Here we give the mean nearest-neighbour distance and minimum optical phonon frequency of 11 crystals that contain lead. The values come from MACE-MPA-0 calculations in MACE 0.3.16.

```json
[
  {"crystal": "TaSnPb2O6", "structure": "Fm-3m", "mean nearest-neighbour distance (Å)": 2.2063, "min. optical phonon at Γ (cm⁻¹)": -152},
  {"crystal": "CaSn2PbO6", "structure": "I-42m", "mean nearest-neighbour distance (Å)": 2.1740, "min. optical phonon at Γ (cm⁻¹)": -135},
  {"crystal": "BaZr2PbO6", "structure": "P4mm", "mean nearest-neighbour distance (Å)": 2.2188, "min. optical phonon at Γ (cm⁻¹)": -83},
  {"crystal": "SnPbO3", "structure": "Amm2", "mean nearest-neighbour distance (Å)": 2.1249, "min. optical phonon at Γ (cm⁻¹)": -59},
  {"crystal": "CsSnPbI5", "structure": "Fmmm", "mean nearest-neighbour distance (Å)": 3.1880, "min. optical phonon at Γ (cm⁻¹)": -53},
  {"crystal": "Pb5SeS4", "structure": "C2/m", "mean nearest-neighbour distance (Å)": 3.0107, "min. optical phonon at Γ (cm⁻¹)": 20},
  {"crystal": "AlAg6Pb", "structure": "Pmm2", "mean nearest-neighbour distance (Å)": 2.8933, "min. optical phonon at Γ (cm⁻¹)": 38},
  {"crystal": "Si2Ge2PbC", "structure": "Imm2", "mean nearest-neighbour distance (Å)": 2.2388, "min. optical phonon at Γ (cm⁻¹)": 50},
  {"crystal": "Ti2SnPbO6", "structure": "P4mm", "mean nearest-neighbour distance (Å)": 1.9813, "min. optical phonon at Γ (cm⁻¹)": 70},
  {"crystal": "SiGePb2O8", "structure": "Cmm2", "mean nearest-neighbour distance (Å)": 1.9082, "min. optical phonon at Γ (cm⁻¹)": 78},
  {"crystal": "SrPbO3", "structure": "P3m1", "mean nearest-neighbour distance (Å)": 2.3089, "min. optical phonon at Γ (cm⁻¹)": 80}
]
```

Of all crystals here, SrPbO3 has the highest minimum optical phonon frequency. Its value is 80 cm⁻¹. The lowest minimum optical phonon frequency belongs to TaSnPb2O6, with -152 cm⁻¹. For these crystals, the minimum optical phonon frequency and the mean nearest-neighbour distance do not seem to be related. The minimum optical phonon frequency averages -66 cm⁻¹ over the 5 crystals that contain tin. Over the other crystals it averages 30 cm⁻¹.

Imaginary phonon frequencies are written here as negative numbers. If a structure has one, it is not stable in this form.